Notes on density, mean nearest-neighbour distance, density of states near the Fermi level and formation energy in crystals of space group Fm-3m

For each of 11 crystals of space group Fm-3m, the density, mean nearest-neighbour distance, density of states near the Fermi level and formation energy were calculated with r2SCAN, using the unnamed code, and are entered in the table.

```
crystal    density (g/cm³)  mean nearest-neighbour distance (Å)  DOS within 0.2 eV of the Fermi level (states/eV per atom)  formation energy (eV/atom)
Au7Pt               18.994                               2.8974                                                       0.27                       0.002
AgAu7               17.645                               2.9135                                                       0.29                      −0.031
AlRu7               11.212                               2.6791                                                       1.12                       0.023
CuAg7               10.224                               2.8645                                                       0.28                       0.052
Cu7Pd                9.577                               2.5661                                                       0.28                      −0.046
InCu7                9.154                               2.6181                                                       0.23                       0.043
Nb3Mo                9.006                               2.8203                                                       1.07                      −0.058
Ba2HfTaO6            8.585                               2.2165                                                       0.20                      −3.383
GaSn3                7.036                               3.1958                                                       0.62                       0.261
Sr2MgReS6            4.354                               2.5611                                                       0.62                      −1.195
Sc6Cr2CN             3.616                               2.4385                                                       0.43                      −0.551
```

Where the formation energy is higher, the mean nearest-neighbour distance tends to be larger as well. Compare InCu7 with AgAu7: InCu7 has the higher formation energy (0.043 eV/atom against −0.031 eV/atom) but the smaller mean nearest-neighbour distance (2.6181 Å against 2.9135 Å). GaSn3 has the largest mean nearest-neighbour distance, at 3.1958 Å. Ba2HfTaO6 has the smallest, at 2.2165 Å.